Each row is one of 6 crystals of three elements. The columns give the shear modulus and volume per atom. These are calculated values, obtained with MACE-MPA-0+D3(BJ) in MACE.

\begin{tabular}{lrrr}
\hline
crystal & structure & shear modulus (GPa) & volume per atom (Å³) \\
\hline
Mg3Zn2Se5 & I4/mmm & 45.0 & 19.345 \\
Cs2PtI6 & Fm-3m & 5.8 & 41.667 \\
Si3GeC4 & P-43m & 147.7 & 10.719 \\
La3Sc2N5 & C2/m & 78.3 & 15.243 \\
GaIn4As5 & Imm2 & 22.0 & 27.556 \\
In4SeS3 & P-6m2 & 21.7 & 27.966 \\
\hline
\end{tabular}

The highest shear modulus belongs to Si3GeC4 (147.7 GPa). The lowest shear modulus belongs to Cs2PtI6 (5.8 GPa). In this table, the order by volume per atom is the order by shear modulus turned around, without exception.